Each row of the table belongs to one of 14 crystals of two elements and gives volume per atom and density, calculated with PBEsol+D3(BJ)+ATM in GPAW.

| crystal | structure | volume per atom (Å³) | density (g/cm³) |
|---|---|---|---|
| CaC2 | I4/mmm | 15.0 | 2.4 |
| KF | rock salt | 17.6 | 2.7 |
| CsH | rock salt | 28.7 | 3.9 |
| MgBr2 | CdI2 type | 25.1 | 4.1 |
| BAs | zinc blende | 13.3 | 5.3 |
| ZnO | wurtzite | 11.6 | 5.8 |
| AgCl | rock salt | 19.6 | 6.1 |
| ZrS | rock salt | 16.7 | 6.1 |
| In3Sb | Cu3Au type | 25.1 | 7.7 |
| Nb3In | Pm-3n | 17.6 | 9.3 |
| Nb3Sn | Pm-3n | 17.5 | 9.4 |
| NbRu | CsCl type | 15.1 | 10.7 |
| CoPd3 | Cu3Au type | 13.4 | 11.7 |
| TiAu | P4/nmm | 16.1 | 12.7 |

Comparing the density with the volume per atom row by row gives no clear pattern. Density is the mean atomic mass divided by the volume per atom. With the mass in u and the volume in Å³, multiplying by 1.6605 gives g/cm³. For the 3 crystals that contain niobium, the mean density comes to 9.8 g/cm³. The other crystals give a mean of 6.2 g/cm³.